The table below lists minimum direct gap and ionisation energy for 11 films that contain germanium, calculated with r2SCAN in the unnamed code.

| crystal | crystal structure | film | minimum direct gap (eV) | ionisation energy (eV) |
|---|---|---|---|---|
| Ga2GeTe(110) | I-42d | 4.2 Å | 1.487 | 5.25 |
| BaAlGeF(101) | P4/nmm | 3.9 Å | 1.034 | 3.40 |
| Ge3N4(0001) | P6_3/m | 6.2 Å | 1.563 | 6.44 |
| Ag2GeTeS2(010) | Imm2 | 5.9 Å | 0.671 | 5.17 |
| SiGeO4(010) | P2_1/c | 8.7 Å | 3.822 | 8.86 |
| HfGeO4(001) | I4_1/a | 8.0 Å | 4.633 | 7.85 |
| GeC(10-10) | wurtzite | 8.4 Å, H-capped | 3.073 | 4.54 |
| Sr3Ge2PbCl12(11-20) | – | 8 Å, Ge at the surface | 3.593 | 6.69 |
| Cu2GeSe3(010) | Cc | 17.9 Å | 0.256 | 4.90 |
| BaLi2GeS4(100) | I-42m | 16.7 Å | 2.529 | 6.36 |
| Sc2GeTe3Se(010) | Imm2 | 5.8 Å | 1.201 | 4.78 |

Crystals with a larger minimum direct gap mostly have a higher ionisation energy as well. The tendency does not hold for GeC(10-10) and Ga2GeTe(110). With minimum direct gap values of 3.073 eV and 1.487 eV, the ionisation energy of GeC(10-10) is lower: 4.54 eV against 5.25 eV.

BaAlGeF(101) and Cu2GeSe3(010) also break the tendency. BaAlGeF(101) has the larger minimum direct gap of the two, 1.034 eV against 0.256 eV, but its ionisation energy of 3.40 eV is lower than the 4.90 eV of Cu2GeSe3(010). The 3 crystals that contain tellurium have a mean minimum direct gap of 1.120 eV. The others average 2.563 eV. Of all entries, HfGeO4(001) shows the largest minimum direct gap and Cu2GeSe3(010) the smallest: 4.633 eV against 0.256 eV.